The table below gives electron affinity, band gap and ionisation energy for 7 films with (11-20) faces, all calculated with r2SCAN using VASP. The crystal structures were relaxed with PBEsol before these calculations.

\begin{tabular}{lrrrrr}
\hline
crystal & crystal structure & film & electron affinity (eV) & band gap (eV) & ionisation energy (eV) \\
\hline
AlInCu2O4(11-20) & R-3m & 6.1 Å & 4.054 & 0.6 & 4.62 \\
Ge(11-20) & P6\_3/mmc & 12.0 Å, H-capped & 3.367 & 1.1 & 4.51 \\
PbHCl(11-20) & P6\_3/mmc & 3.9 Å & 3.519 & 1.6 & 5.10 \\
In2SbP(11-20) & P3m1 & 4.4 Å & 3.606 & 1.8 & 5.43 \\
TaAgO3(11-20) & R-3c & 5.5 Å & 3.119 & 2.6 & 5.71 \\
Cd2PI(11-20) & R3m & 4.3 Å & 3.235 & 2.6 & 5.84 \\
AlBN2(11-20) & – & 8 Å, Al at the surface & 2.236 & 3.0 & 5.19 \\
\hline
\end{tabular}

Of all entries, AlInCu2O4(11-20) has the largest electron affinity, at 4.054 eV, and AlBN2(11-20) has the smallest, at 2.236 eV. Sorting by electron affinity puts the crystals roughly, but not exactly, in order of falling band gap. One exception is In2SbP(11-20): its electron affinity is larger than that of Ge(11-20) (3.606 eV against 3.367 eV), yet its band gap is larger (1.8 eV against 1.1 eV).